## Table of effective electron mass and effective hole mass for crystals that contain gallium

This table contains 6 crystals that contain gallium. For each, the effective electron mass and effective hole mass were calculated with LDA (VWN) in FLEUR. The geometries had been relaxed with PBE+D3(BJ) before the present calculations.

```
crystal	structure	electron mass (mₑ)	hole mass (mₑ)
LiGaBr4	Cmmm	0.24	1.04
Ga3InSeS3	P3m1	0.14	0.28
Ga2SeS	R3m	0.13	0.27
GaInS2	R3m	0.14	0.25
Ga4TeSe2S	P3m1	0.09	0.25
GaSe	P6_3/mmc	0.09	0.17
```

In most cases, a larger effective electron mass goes with a larger effective hole mass. Compared with Ga2SeS, GaInS2 has a larger effective electron mass (0.14 mₑ against 0.13 mₑ) but an effective hole mass that is smaller (0.25 mₑ against 0.27 mₑ). This pair runs against the tendency.